## Table of crystals that contain tin with their density and formation energy

The following table collects calculated density and formation energy for 13 crystals that contain tin. We obtain them with LDA in SIESTA.

```
crystal      structure  density (g/cm³)  formation energy (eV/atom)
Hf3SnSe8         P-3m1             7.42                      −1.080
Ta3SnS8           Imm2             6.84                      −1.074
CdSnS2            R-3m             5.74                      −0.609
ZrSnTe4           P2/m             6.71                      −0.472
SnBiSbSe4          R3m             6.77                      −0.365
GeSnBi2Se5         R3m             6.89                      −0.357
GeSnSe2         Cmc2_1             5.84                      −0.348
MoSnSe4           P3m1             6.55                      −0.289
Li3PtSn4          P2/m             7.01                      −0.283
InAu3Sn4         P-3m1            10.40                      −0.071
CoSnH3            Cmcm             6.36                      −0.008
Si3Sn             Fmm2             3.46                       0.195
Ta4Ge3Sn2C3       P3m1             9.56                       0.544
```

We find no clear pattern between the formation energy and the density in these crystals. The formation energy ranges from −1.080 eV/atom for Hf3SnSe8 to 0.544 eV/atom for Ta4Ge3Sn2C3.